This table lists 13 point defects in crystals that contain germanium with their distance to the site's neighbours, density of states near the Fermi level and change in volume per atom. All values were calculated with r2SCAN in the unnamed code.

| crystal | crystal structure | defect | mean distance to neighbours (Å) | DOS within 0.4 eV of the Fermi level (states/eV per atom) | change in volume (%) |
|---|---|---|---|---|---|
| Si4GeC3 | Amm2 | As-doped, cell of 32 atoms | 2.2630 | 0.097 | -1.55 |
| SiGeSn | P3m1 | Tl-doped, cell of 24 atoms | 2.6233 | 0.124 | 0.11 |
| Ge3C | R3m | 8.33% P | 2.0581 | 0.129 | -1.10 |
| Ge5Sn3 | Pm | 8.33% Sb | 2.7326 | 0.156 | 0.93 |
| Si4GeSn3 | P2 | 25% Bi | 2.7980 | 0.175 | 10.54 |
| CaMgSi2Ge2 | R3m | Sn-doped, cell of 24 atoms | 2.6131 | 0.177 | 2.18 |
| Sc3GeN2 | P6_3/mmc | O-doped, cell of 36 atoms | 2.2773 | 0.219 | -0.18 |
| GeSn | P-3m1 | P-doped, cell of 36 atoms | 2.5615 | 0.223 | 0.05 |
| Pt8Si5Ge3 | Pm | Sb-doped, cell of 32 atoms | 2.7914 | 0.274 | 1.78 |
| NiPdGe | P4/nmm | 12.5% Fe | 2.6006 | 0.340 | 0.09 |
| TiNbGe4 | F222 | 25% Ta | 2.8131 | 0.348 | 0.32 |
| MnGaGe | P4/nmm | Al-doped, cell of 24 atoms | 2.6673 | 0.429 | -5.58 |
| Sc5Ge3 | P6_3/mcm | Sn-doped, cell of 32 atoms | 3.0555 | 0.584 | 1.38 |

At the top end of the distance to the site's neighbours range stands Sn-doped Sc5Ge3 with 3.0555 Å. The bottom end is Ge3C with 8.33% P with 2.0581 Å. On the whole, distance to the site's neighbours follows change in volume per atom: where the change in volume per atom is larger, the distance to the site's neighbours tends to be larger. Not every pair follows this. Sn-doped CaMgSi2Ge2 has a larger change in volume per atom than TiNbGe4 with 25% Ta, 2.18 % against 0.32 %, yet its distance to the site's neighbours is smaller: 2.6131 Å against 2.8131 Å.